Bulk modulus, density and volume per atom for a set of crystals of space group I-42d that contain oxygen

Calculations with MACE-MPA-0 in MACE 0.3.16 give the bulk modulus, density and volume per atom of the 8 crystals of space group I-42d that contain oxygen listed here.

\begin{tabular}{lrrr}
\hline
crystal & bulk modulus (GPa) & density (g/cm³) & volume per atom (Å³) \\
\hline
TaNbGa2O8 & 170.5 & 5.936 & 12.6 \\
AlAgO2 & 98.2 & 5.250 & 13.2 \\
BeCuO2 & 149.5 & 4.830 & 9.0 \\
SnO2 & 22.2 & 3.637 & 22.9 \\
Mg2GeO4 & 95.4 & 3.487 & 12.6 \\
GeO2 & 26.3 & 3.387 & 17.1 \\
Y2AsPO8 & 70.9 & 2.141 & 26.6 \\
SiO2 & 24.9 & 2.105 & 15.8 \\
\hline
\end{tabular}

Of the crystals in the table, TaNbGa2O8 has the highest bulk modulus at 170.5 GPa, and SnO2 has the lowest, at 22.2 GPa. The volume per atom and the bulk modulus broadly move in opposite directions: where the volume per atom is larger, the bulk modulus is mostly lower.

The trend does not hold everywhere. Compared with SiO2, Y2AsPO8 has a larger volume per atom (26.6 Å³ against 15.8 Å³), but its bulk modulus is higher (70.9 GPa against 24.9 GPa). Going down a group of the periodic table does not change the bulk modulus in a single direction here: SiO2 24.9 GPa, GeO2 26.3 GPa, SnO2 22.2 GPa.